Volume per atom and net spin moment per atom for a set of crystals of three elements

The volume per atom and net spin moment per atom in this table were calculated for 11 crystals of three elements with PBE+U. The calculations were run in VASP.

| crystal | volume per atom (Å³) | net moment per atom (μB) |
|---|---|---|
| V4Cu2O11 (C2/m) | 11.6 | 0.00 |
| FeCuF4 (Pbcn) | 12.3 | 0.00 |
| Rb2Fe6O7 (Pnnm) | 14.6 | 0.00 |
| Ga2Co4O7 (P6_3/mmc) | 11.6 | 0.00 |
| Mn6O7F5 (Cm) | 11.6 | 1.28 |
| Sr4Ni2O7 (Cmce) | 14.2 | 0.15 |
| CaMn2F10 (C2) | 15.2 | 0.46 |
| Mn3Ni2O7 (Cmcm) | 10.9 | 1.31 |
| Gd4Ga16Co3 (P4/mmm) | 17.9 | 0.00 |
| Cr2Si2O7 (C2/m) | 10.9 | 0.00 |
| V2AgO4 (Pmma) | 14.4 | 0.43 |

In this table, the volume per atom and the net spin moment per atom show no clear relation to each other. Averaged over the 8 crystals that contain oxygen, the volume per atom is 12.5 Å³, compared with 15.1 Å³ for the rest.